Calculated density and Fermi velocity for crystals that contain zinc

The density and Fermi velocity of 7 crystals that contain zinc follow. They were calculated with GPAW, using PBE. The mean atomic mass is taken directly from the formula.

| crystal | structure | density (g/cm³) | mean Fermi velocity (×10⁵ m/s) | mean atomic mass (u) |
|---|---|---|---|---|
| LiZnAl | P4mm | 3.189 | 9.03 | 33 |
| ZnSiSbP | R3m | 4.300 | 4.46 | 62 |
| Sc2ZnSn | P4/mmm | 5.495 | 3.16 | 69 |
| ZnAg2 | I4/mmm | 9.318 | 11.42 | 94 |
| ZnCdTe2 | R-3m | 6.882 | 5.36 | 108 |
| ZnSnTe2 | P4/mmm | 6.947 | 7.11 | 110 |
| ZnPb3 | Fm-3m | 10.002 | 10.31 | 172 |

The density is highest for ZnPb3, 10.002 g/cm³, and lowest for LiZnAl, 3.189 g/cm³. The mean atomic mass and the density tend to rise together. A higher mean atomic mass usually comes with a higher density. An exception: ZnCdTe2 has a higher mean atomic mass than ZnAg2 (108 u against 94 u). Its density is lower all the same (6.882 g/cm³ against 9.318 g/cm³). ZnCdTe2 is less dense than ZnAg2 because its atoms take up more room. The volumes per atom are 26.12 Å³ and 16.70 Å³. This more than offsets the heavier atoms of ZnCdTe2.